Data set on crystals that contain copper: volume per atom and maximum atomic spin moment

The table below lists the volume per atom and maximum atomic spin moment of 7 crystals that contain copper, as calculated with PBE in VASP 6.6.1.

```
crystal      structure  volume per atom (Å³)  max. spin moment of an atom (μB)
Co3Cu6Pt3B5      P-62m                  10.7                               0.0
Zn5CuO6           P3m1                  12.3                               0.3
Mg2ZnCuO4         Amm2                  12.7                               0.6
CoCu             P-6m2                  11.4                               1.6
PrCuO2            R-3m                  17.4                               1.9
Nb8Mn2Cu5     P4_2/mnm                  15.7                               2.8
SmGa3Cu          I-4m2                  19.2                               5.4
```

- The smallest maximum atomic spin moment was calculated for Co3Cu6Pt3B5, 0.0 μB, whereas SmGa3Cu reaches the largest maximum atomic spin moment in the set, 5.4 μB.
- A broad positive relation between maximum atomic spin moment and volume per atom is observed: a larger maximum atomic spin moment mostly goes with a larger volume per atom.
- A counterexample is CoCu, whose maximum atomic spin moment (1.6 μB) is larger than that of Zn5CuO6 (0.3 μB) but whose volume per atom (11.4 Å³) is smaller than the value for Zn5CuO6 (12.3 Å³).